Surface energy and density of states near the Fermi level of films with (0001) faces

For each of 10 films with (0001) faces, surface energy and density of states near the Fermi level are given. These were obtained with LDA, run in CP2K.

```
crystal	crystal structure	film	surface energy (J/m²)	DOS within 0.2 eV of the Fermi level (states/eV per atom)
Sb(0001)	R-3m	14.7 Å	0.33	0.1
Ag(0001)	P6_3/mmc	4.7 Å	1.14	0.3
Cu2Sn3(0001)	P6_3/mmc	18.8 Å	0.76	0.4
Al(0001)	P6_3/mmc	16.5 Å	0.97	0.4
Cu3Sn(0001)	P6_3/mmc	4.2 Å	1.22	0.5
In(0001)	P6_3/mmc	19.0 Å	0.47	0.5
VSi2(0001)	P6_222	8.4 Å	2.54	0.9
Zr(0001)	hcp	10.2 Å	1.88	1.5
Y(0001)	hcp	8.4 Å	1.19	2.1
Sc(0001)	hcp	5.1 Å	1.35	2.8
```

The highest surface energy is found for VSi2(0001) (2.54 J/m²), the lowest for Sb(0001) (0.33 J/m²). A higher surface energy mostly goes with a higher density of states near the Fermi level here. The trend is not followed by Ag(0001) and In(0001). The surface energy of Ag(0001) is higher (1.14 J/m², against 0.47 J/m² for In(0001)), while the density of states near the Fermi level of Ag(0001), at 0.3 states/eV per atom, is lower than the 0.5 states/eV per atom of In(0001).